Table of formation energies for crystals of space group P3m1 that contain selenium

The table below lists the formation energies of 10 crystals of space group P3m1 that contain selenium, calculated with rev-vdW-DF2 in Quantum ESPRESSO. You do not need a calculation for the mean atomic mass: it is determined by the formula alone.

\begin{tabular}{lrr}
\hline
crystal & mean atomic mass (u) & formation energy (eV/atom) \\
\hline
Bi2TeSe & 156.13 & -0.25 \\
Ta2Mo2Te7Se & 127.16 & -0.34 \\
TaMo3Te7Se & 120.08 & -0.30 \\
Mo3SnTe7Se & 114.89 & -0.20 \\
Sn5Te4Se6 & 105.19 & -0.22 \\
ZrPd4Te5Se5 & 103.32 & -0.39 \\
Pt5Se3S7 & 95.78 & -0.45 \\
ZrHfTiSe6 & 87.93 & -1.28 \\
MoSnSeS3 & 64.97 & -0.48 \\
TiSn3SeS7 & 58.95 & -0.70 \\
\hline
\end{tabular}

Of all crystals in the table, Mo3SnTe7Se has the highest formation energy (−0.20 eV/atom), and ZrHfTiSe6 has the lowest formation energy (−1.28 eV/atom). On the whole, the formation energy rises with the mean atomic mass: where the mean atomic mass is higher, the formation energy is mostly higher too. Ta2Mo2Te7Se and Sn5Te4Se6 go against this tendency. The mean atomic mass is 127.16 u for Ta2Mo2Te7Se and 105.19 u for Sn5Te4Se6, so it is higher for Ta2Mo2Te7Se, but the formation energy of Ta2Mo2Te7Se is lower: −0.34 eV/atom compared with −0.22 eV/atom. The tendency is broken once more by Bi2TeSe and Mo3SnTe7Se. Although the mean atomic mass of Bi2TeSe is higher (156.13 u against 114.89 u), the formation energy of Bi2TeSe is lower, with −0.25 eV/atom against −0.20 eV/atom. On average, the formation energy is −0.28 eV/atom for the 6 crystals that contain tellurium. For the remaining crystals it is −0.73 eV/atom. Calculations of this kind do not tell us whether all of these crystals can be made. Some of them exist only on paper.